This table reports calculated band gap and effective electron mass for 15 crystals that contain zinc. The calculations used r2SCAN in GPAW 26.7.0.

| crystal | band gap (eV) | electron mass (mₑ) |
|---|---|---|
| TiZnBr6 (R-3) | 1.351 | 1.368 |
| MgZn3O4 (Cmc2_1) | 1.844 | 0.255 |
| ZnCd4Se2S3 (Imm2) | 1.197 | 0.131 |
| Zn5HgSe6 (Pm) | 1.161 | 0.103 |
| Ca3ZnO4 (Cmmm) | 3.629 | 0.363 |
| CaZn3O4 (I-42m) | 1.928 | 0.286 |
| MgZnCd2Te4 (Pm) | 1.492 | 0.124 |
| CaZn2O3 (I-4m2) | 1.890 | 0.290 |
| CdZnS2 (Ima2) | 1.879 | 0.172 |
| ZnSiN2 (R-3m) | 2.882 | 0.426 |
| ZnCdTe2 (Cm) | 1.376 | 0.105 |
| Zn2Cd2TeSe2S (Pmm2) | 1.106 | 0.117 |
| RbZn2BCl2O3 (R32) | 4.357 | 0.492 |
| ZnSnO3 (Pnma) | 2.014 | 0.208 |
| NaZnF3 (Pnma) | 4.586 | 0.497 |

A larger effective electron mass generally goes with a larger band gap in this set. TiZnBr6 and ZnSnO3 run counter to this trend. The effective electron mass is 1.368 mₑ for TiZnBr6 and 0.208 mₑ for ZnSnO3, whereas the band gap is 1.351 eV and 2.014 eV, so that the band gap of TiZnBr6 is smaller despite its larger effective electron mass. The effective electron mass ranges from 0.103 mₑ for Zn5HgSe6 to 1.368 mₑ for TiZnBr6.